The table lists the lattice parameter a and minimum optical phonon frequency of 17 crystals of space group I4/mmm, calculated with optB88-vdW in SIESTA 5.4.2.

| crystal | a (Å) | min. optical phonon at Γ (cm⁻¹) |
|---|---|---|
| VSi2 | 3.17 | 276 |
| MoSi2 | 3.25 | 260 |
| TaSi2 | 3.31 | 253 |
| WSi2 | 3.25 | 244 |
| Al2Ru | 3.17 | 241 |
| NbSi2 | 3.32 | 237 |
| Al3Mo | 3.83 | 181 |
| SrSi2 | 4.50 | 165 |
| TaAl3 | 3.87 | 152 |
| CsO2 | 4.32 | 144 |
| Co2NiSi6 | 3.83 | 130 |
| MnAu2 | 3.35 | 107 |
| YSc2InN4 | 4.70 | 94 |
| K2SrSb2O7 | 4.07 | 92 |
| Ba2HfO4 | 4.18 | 90 |
| NiIr2Si6 | 4.01 | 86 |
| BaMo2As2 | 3.93 | 85 |

Among the entries, the highest minimum optical phonon frequency belongs to VSi2, at 276 cm⁻¹, and the lowest to BaMo2As2, at 85 cm⁻¹. A higher minimum optical phonon frequency generally goes with a smaller lattice parameter a in this set.

SrSi2 and BaMo2As2 run counter to this trend. The minimum optical phonon frequency is 165 cm⁻¹ for SrSi2 and 85 cm⁻¹ for BaMo2As2, whereas the lattice parameter a is 4.50 Å and 3.93 Å, so that the lattice parameter a of SrSi2 is larger despite its higher minimum optical phonon frequency. TaAl3 and MnAu2 do not follow the tendency either. The minimum optical phonon frequency of TaAl3 (152 cm⁻¹) is higher than that of MnAu2 (107 cm⁻¹), and the lattice parameter a of TaAl3 (3.87 Å) is nevertheless larger than that of MnAu2 (3.35 Å).